### Table of volume per atom and Young's modulus for crystals that contain bromine

Using PBE+D3(BJ) as implemented in GPAW, the volume per atom and Young's modulus were computed for 7 crystals that contain bromine. The table summarizes these values.

| crystal | volume per atom (Å³) | Young's modulus (GPa) |
|---|---|---|
| Mg2AsBr (R3m) | 27.9 | 28 |
| CdBr2 (R-3m) | 29.0 | 24 |
| CaCdBr4 (C2/m) | 30.5 | 22 |
| NbBiBr8 (C2/m) | 32.2 | 17 |
| BiSbBr6 (C2) | 34.7 | 15 |
| KBr (rock salt) | 35.1 | 21 |
| HgIBr (P-4m2) | 36.8 | 13 |

Among the crystals in the table, Mg2AsBr has the highest Young's modulus, at 28 GPa, and HgIBr the lowest, at 13 GPa. As a rule, though not without exceptions, the crystals whose Young's modulus is higher are those whose volume per atom is smaller. Not every pair follows this rule. With 21 GPa against 17 GPa, KBr has a higher Young's modulus than NbBiBr8, but its volume per atom is larger: 35.1 Å³ compared with 32.2 Å³.